The table lists shear modulus, Debye temperature and formation energy for 19 crystals that contain magnesium, calculated with MACE-MPA-0 in MACE.

| crystal | shear modulus (GPa) | elastic Debye temperature (K) | formation energy (eV/atom) |
|---|---|---|---|
| MgSi2B2 (Pnnm) | 49.5 | 619.9 | 0.11 |
| MgTaZnRe (F-43m) | 48.1 | 267.8 | 0.08 |
| MgCdGe2As4 (P222_1) | 19.6 | 231.8 | −0.18 |
| Mg2Sn (antifluorite) | 21.9 | 277.9 | −0.19 |
| Mg3BiAs2P (P-6m2) | 10.1 | 179.6 | −0.20 |
| Mg2SiSnAs4 (C2) | 20.6 | 257.9 | −0.30 |
| Mg6Sb3As (R-3m) | 17.5 | 246.5 | −0.32 |
| MgCdSi2P4 (I-4) | 30.8 | 381.4 | −0.33 |
| MgGeSe3 (R-3) | 12.9 | 193.8 | −0.47 |
| MgZnCd2S4 (Amm2) | 16.1 | 240.3 | −0.85 |
| Mg2CuHg3O6 (C2/m) | 29.5 | 266.1 | −1.23 |
| Mg2CdCu3O6 (Cm) | 23.4 | 316.1 | −1.34 |
| MgZn6CdO8 (Cm) | 34.7 | 366.4 | −1.66 |
| MgCdO2 (R3m) | 31.4 | 350.0 | −1.91 |
| MgCdO2 (Cm) | 28.5 | 333.6 | −1.93 |
| CaMgSi2O6 (R-3) | 73.4 | 710.4 | −2.92 |
| SrMgTi2O6 (Fm-3m) | 95.8 | 689.8 | −2.97 |
| MgTiO3 (C2/c) | 40.6 | 514.5 | −3.03 |
| MgSc4ZnO8 (F-43m) | 70.2 | 616.0 | −3.24 |

Crystals with a higher shear modulus mostly have a higher Debye temperature as well. MgTaZnRe and MgCdSi2P4 go against this. The shear modulus is 48.1 GPa for MgTaZnRe and 30.8 GPa for MgCdSi2P4, while the Debye temperature is 267.8 K for MgTaZnRe and 381.4 K for MgCdSi2P4, so MgTaZnRe has the lower Debye temperature despite its higher shear modulus.

The highest Debye temperature in the table belongs to CaMgSi2O6, at 710.4 K. At the other end is Mg3BiAs2P, with 179.6 K. For the 4 crystals that contain arsenic, the mean Debye temperature is 228.9 K. For all other crystals it is 409.6 K.

Whether all of these crystals can be made is not something these calculations tell us, and some are known only on paper.